# Maximum shift of a host atom, defect formation energy and outward shift of the neighbours of point defects in crystals that contain oxygen

Calculations with SevenNet-0 in SevenNet 0.13.0 gave the maximum shift of a host atom, defect formation energy and outward shift of the neighbours of 8 point defects in crystals that contain oxygen, which are collected in the table.

```
crystal    crystal structure                                             defect  max. shift of a host atom (Å)  defect formation energy (eV)  mean outward shift of neighbours (Å)
ScInCu2O4              P-3m1                       Cu vacancy, cell of 31 atoms                          0.197                          0.84                                 0.101
ZrHfO4                I4_1md                       Hf vacancy, cell of 23 atoms                          0.801                         15.79                                 0.379
HfO2                I4_1/amd                       Hf vacancy, cell of 29 atoms                          0.228                          6.25                                 0.151
Zr3HfO8                 Amm2  Hf-on-Zr antisite (site 1 of 2), cell of 24 atoms                          0.034                         -0.60                                -0.034
ZrHfGe2O8               P422                        O vacancy, cell of 23 atoms                          0.391                          4.22                                -0.390
TaNbB2O8               I-4m2   Ta-on-B antisite (site 2 of 2), cell of 48 atoms                          0.321                          3.06                                 0.321
SnO2                P4_2/nmc                        O vacancy, cell of 23 atoms                          0.216                          0.96                                -0.133
ZnGa2O4               spinel                Zn-on-Ga antisite, cell of 28 atoms                          0.099                          2.65                                 0.076
```

As a tendency, the crystals whose maximum shift of a host atom is larger also show a higher defect formation energy. One departure from this concerns the Cu vacancy in ScInCu2O4 and the Zn-on-Ga antisite in ZnGa2O4. Although the maximum shift of a host atom of the Cu vacancy in ScInCu2O4 is larger, at 0.197 Å against 0.099 Å, its defect formation energy is lower, at 0.84 eV against 2.65 eV. The mean defect formation energy is 6.42 eV among the 4 crystals that contain hafnium and 1.88 eV among the remainder.

Energies are stated for neutral defects, where atoms are exchanged with the pure elements.